Calculated maximum gap near the Fermi level, defect formation energy and maximum atomic spin moment of point defects in crystals that contain aluminium

For 7 point defects in crystals that contain aluminium, we calculated the maximum gap near the Fermi level, defect formation energy and maximum atomic spin moment with r2SCAN, using VASP. The results are collected in the table below.

| crystal | crystal structure | defect | max. gap near the Fermi level (eV) | defect formation energy (eV) | max. spin moment of an atom (μB) |
|---|---|---|---|---|---|
| NbAlO4 | I-4m2 | Al-on-Nb antisite, cell of 30 atoms | 2.058 | 3.428 | 0.6 |
| GaAl3N4 | P3m1 | Al vacancy (site 3 of 3), cell of 31 atoms | 1.605 | 9.225 | 0.6 |
| Al2GaInO6 | R3 | Al vacancy (site 1 of 2), cell of 39 atoms | 2.868 | 12.351 | 0.5 |
| YAlO3 | R32 | Y vacancy, cell of 39 atoms | 4.048 | 11.324 | 0.5 |
| Al4As3P | P-43m | H interstitial, cell of 33 atoms | 1.310 | 2.123 | 0.2 |
| AlBN2 | Pmc2_1 | N vacancy (next to 2 Al and 2 B), cell of 63 atoms | 1.787 | 4.976 | 0.1 |
| Al4In2P5N | Cm | P-on-Al antisite (site 3 of 4), cell of 24 atoms | 0.288 | 2.944 | 0.0 |

At the top of the range in maximum gap near the Fermi level sits the Y vacancy in YAlO3 with 4.048 eV, and at the bottom the P-on-Al antisite in Al4In2P5N with 0.288 eV. As a rule, the maximum gap near the Fermi level tends to be larger where the defect formation energy is higher. An example that does not fit is the Al vacancy in GaAl3N4, whose defect formation energy (9.225 eV) is higher than that of the Al-on-Nb antisite in NbAlO4 (3.428 eV), although its maximum gap near the Fermi level (1.605 eV) is smaller than that of the Al-on-Nb antisite in NbAlO4 (2.058 eV). Averaged over the 3 crystals that contain oxygen, the maximum gap near the Fermi level is 2.991 eV. For the rest it is 1.248 eV.